For 10 crystals of three elements, the band gaps were calculated with rSCAN, using Quantum ESPRESSO 7.5. The results are collected in the table that follows. The crystal structures used here had previously been relaxed with PBE. Mean atomic masses follow from the chemical formulas and are therefore not computed quantities.

```
crystal         structure  mean atomic mass (u)  band gap (eV)
KNbO3                 R3m                  36.0            2.8
ZrCoH3               Cmcm                  30.6            0.0
BaTiO3   cubic perovskite                  46.6            2.2
BaZrO3   cubic perovskite                  55.3            3.7
ZrRuP               P-62m                  74.4            0.0
Zr3HfN4             P-6m2                  63.5            0.0
Y2Ti2O7             Fd-3m                  35.0            3.4
HfCuN2               P3m1                  67.5            0.0
Ba3SrS4             Pm-3m                  78.5            2.6
ZnCdO2               P3m1                  52.4            0.4
```

A mean band gap of 2.5 eV is found for the 5 entries that contain oxygen, compared with 0.5 eV for the rest. In this table, the mean atomic mass and the band gap show no clear relation to each other.